For 12 crystals that contain scandium, minimum direct gap, effective hole mass and formation energy were computed with PBEsol, using VASP 6.6.1, and are collected below. The mean atomic mass follows from the formula alone and is not an output of the runs.

```
crystal     structure  minimum direct gap (eV)  hole mass (mₑ)  formation energy (eV/atom)  mean atomic mass (u)
Sc2AlGaSb4       P3m1                     0.55           0.203                      -0.180                    84
Sc3In5N8         P222                     1.30           1.652                      -0.650                    51
ScGa5N6            Cm                     2.16           1.240                      -0.778                    40
ScAlInN3         Imm2                     2.04           0.518                      -0.978                    38
ScNbS4            I-4                     2.06           1.966                      -1.040                    44
ScAgSe2           R3m                     1.35           0.295                      -1.077                    78
Sc2AlInSe6         R3                     0.83           0.738                      -1.119                    71
Y3ScIn2N6        Pmmm                     0.38           0.259                      -1.195                    52
ScBiO3           P3m1                     1.34           0.426                      -2.295                    60
Sc2ReO5          P4/n                     0.65           1.667                      -2.716                    45
ScTa2AlO8          P2                     3.78           1.918                      -3.138                    47
Sc3PO7            R3m                     4.92           2.886                      -3.240                    25
```

There is a general tendency for a higher mean atomic mass to come with a smaller effective hole mass. An exception is ScTa2AlO8 against ScAlInN3. Its mean atomic mass is higher (47 u against 38 u), yet its effective hole mass is larger (1.918 mₑ against 0.518 mₑ). Looking down the effective hole mass column, the values run from 0.203 mₑ for Sc2AlGaSb4 to 2.886 mₑ for Sc3PO7.